Gallium-doped crystals, calculated substitution energy and distance to the site's neighbours

The table below lists the substitution energy and distance to the site's neighbours of 11 gallium-doped crystals, calculated with PBEsol in VASP 6.6.1.

| crystal | crystal structure | defect | substitution energy (eV) | mean distance to neighbours (Å) |
|---|---|---|---|---|
| Zr2HfSiO8 | I-4 | Ga-doped, cell of 48 atoms | 4.831 | 1.85 |
| Zn3SeS2 | Imm2 | Ga-doped, cell of 30 atoms | 1.520 | 2.47 |
| CrO2 | P4_2/mnm | Ga-doped, cell of 24 atoms | 1.263 | 1.95 |
| MgZnTe2 | P-4m2 | Ga-doped, cell of 32 atoms | 1.034 | 2.78 |
| ZrTiPt2Si2 | Pmn2_1 | Ga-doped, cell of 24 atoms | 0.900 | 2.65 |
| ZnBeSi2As4 | I-4 | Ga-doped, cell of 32 atoms | 0.690 | 2.45 |
| LiZnSb | P6_3mc | Ga-doped, cell of 24 atoms | 0.688 | 2.82 |
| Al7Co | P2/m | Ga-doped, cell of 32 atoms | -0.008 | 2.84 |
| MgZnO2 | P3m1 | Ga-doped, +3% biaxial strain in the (0001) plane, cell of 36 atoms | -0.078 | 1.90 |
| Si3SnC4 | P-43m | Ga-doped, cell of 32 atoms | -0.131 | 2.00 |
| MgZn5O6 | P3m1 | Ga-doped, cell of 36 atoms | -0.267 | 1.89 |

The largest distance to the site's neighbours in the table was found for Ga-doped Al7Co, at 2.84 Å. The smallest distance to the site's neighbours was that of Ga-doped Zr2HfSiO8, at 1.85 Å. Sorting the crystals by distance to the site's neighbours did not bring the substitution energy into any clear order. The 4 crystals that contain oxygen had a mean distance to the site's neighbours of 1.90 Å, the others one of 2.57 Å.

We considered neutral defects only, with energies given for exchange of atoms with the pure elements.